We ran HSE06@PBE in GPAW 26.7.0 on 15 films that contain gallium. What came out is the ionisation energy, band gap and electron affinity you see in the table. Structures first, then these numbers. The structures were relaxed with PBE.

```
crystal              crystal structure                    film  ionisation energy (eV)  band gap (eV)  electron affinity (eV)
Al2GaInN4(100)                     I-4                   6.9 Å                     5.5           1.12                    4.38
Al4Ga6Sb5As5(11-20)                  –  9 Å, As at the surface                     5.1           1.18                    3.93
AlGa2SbAs2(010)                     Cm                   8.4 Å                     5.3           1.56                    3.70
AlGa2As3(010)                     Imm2                  18.3 Å                     5.4           1.58                    3.84
AlGa2Sb3(11-20)                   P3m1                   4.4 Å                     5.2           1.65                    3.59
GaInAsP(010)                    Pmc2_1                   7.2 Å                     5.2           1.65                    3.59
AlGa3InAs5(010)                     Cm                   8.3 Å                     5.4           1.70                    3.71
Al5GaAs4P2(010)                     Cm                  12.0 Å                     5.7           1.73                    4.00
AlGaSe3(010)                        Cc                   6.8 Å                     6.2           2.30                    3.91
Ga3AlN4(11-20)                    P3m1                   4.8 Å                     6.4           2.52                    3.84
AlGa2P3(11-20)                    P3m1                   3.9 Å                     6.2           2.78                    3.44
AgGaS2(110)                      I-42d                   6.1 Å                     6.8           2.94                    3.87
Li2AlGaO4(010)                    C2/m                   4.3 Å                     6.7           3.57                    3.10
GaAl3N4(010)                        Cm                   6.3 Å                     6.7           3.73                    3.02
Ga2Ge2O7(001)                     C2/c                   4.6 Å                     8.3           4.47                    3.78
```

Now compare the ionisation energy with the band gap. A higher ionisation energy mostly comes with a larger band gap. Here's an exception. The ionisation energy of Al2GaInN4(100), 5.5 eV, is higher than the 5.2 eV of AlGa2Sb3(11-20). Even so, the band gap of Al2GaInN4(100) is smaller: 1.12 eV, where AlGa2Sb3(11-20) has 1.65 eV. Which crystal has the highest ionisation energy? That's Ga2Ge2O7(001), at 8.3 eV. The lowest belongs to Al4Ga6Sb5As5(11-20), at 5.1 eV.